### Computed work function, mean nearest-neighbour distance and density of states near the Fermi level of selected films that contain germanium

This table contains 8 films that contain germanium together with their work function, mean nearest-neighbour distance and density of states near the Fermi level, each calculated with PBE as implemented in GPAW.

\begin{tabular}{lrrrrr}
\hline
crystal & crystal structure & film & work function (eV) & mean nearest-neighbour distance (Å) & DOS within 0.2 eV of the Fermi level (states/eV per atom) \\
\hline
YAuGe(11-20) & P6\_3mc & 6.7 Å & 4.2 & 2.78 & 0.634 \\
YGe(010) & Cmcm & 21.5 Å & 2.6 & 2.85 & 0.545 \\
Li2MgGe2Sn(11-20) & R3m & 6.8 Å & 4.1 & 2.71 & 0.518 \\
LaCo2Ge2(101) & I4/mmm & 3.8 Å & 4.2 & 2.28 & 0.472 \\
CaBe2Ge2(100) & P4/nmm & 6.0 Å & 4.2 & 2.49 & 0.397 \\
CaGa2GeTe(11-20) & P6\_3mc & 6.4 Å & 3.9 & 2.67 & 0.385 \\
SiGe2Pb(11-20) & R3m & 6.3 Å & 4.2 & 2.49 & 0.277 \\
Si3Ge2C(100) & I-4m2 & 7.3 Å & 4.6 & 2.15 & 0.250 \\
\hline
\end{tabular}

The largest mean nearest-neighbour distance in the table is found for YGe(010), with 2.85 Å. The smallest mean nearest-neighbour distance is that of Si3Ge2C(100), with 2.15 Å. The density of states near the Fermi level tends to increase with the mean nearest-neighbour distance: crystals whose mean nearest-neighbour distance is larger mostly have a higher density of states near the Fermi level. Compared with LaCo2Ge2(101), CaGa2GeTe(11-20) has a larger mean nearest-neighbour distance (2.67 Å against 2.28 Å) and nevertheless a lower density of states near the Fermi level (0.385 states/eV per atom against 0.472 states/eV per atom).